Calculations with PBEsol in GPAW supply the lattice parameter a, lattice parameter b and effective electron mass of the 15 crystals of space group C222 that contain oxygen gathered in the following table.

| crystal | a (Å) | b (Å) | electron mass (mₑ) |
|---|---|---|---|
| TiC2O6 | 4.2349 | 8.9823 | 1.94 |
| GeC2O6 | 4.4721 | 8.2168 | 0.79 |
| Si2GeO6 | 5.1719 | 9.0841 | 0.54 |
| ZrSi2O6 | 5.2074 | 9.9083 | 0.62 |
| HfSi2O6 | 5.2137 | 9.8782 | 0.57 |
| Si2SnO6 | 5.2403 | 9.5428 | 0.61 |
| ZrGe3O8 | 5.3554 | 9.5648 | 0.39 |
| HfTi3O8 | 5.4124 | 9.8518 | 0.66 |
| ZrGe2SnO8 | 5.4418 | 9.9672 | 0.38 |
| Zr2HfSiO8 | 5.4485 | 10.1354 | 0.84 |
| Ge2SnO6 | 5.5130 | 9.8100 | 0.39 |
| Zr2HfTiO8 | 5.5596 | 10.3752 | 0.82 |
| ZrHf2TiO8 | 5.5697 | 10.3280 | 0.85 |
| Zr2HfSnO8 | 5.6237 | 10.6372 | 0.97 |
| ZrHf3O8 | 5.6517 | 10.5367 | 0.61 |

Where the lattice parameter b is larger, the lattice parameter a is usually larger too. Against this tendency, ZrSi2O6 has a larger lattice parameter b than ZrGe3O8 (9.9083 Å against 9.5648 Å) but a smaller lattice parameter a (5.2074 Å against 5.3554 Å). Splitting the table, the 8 crystals that contain zirconium average 5.4822 Å in lattice parameter a, and the rest 5.0369 Å.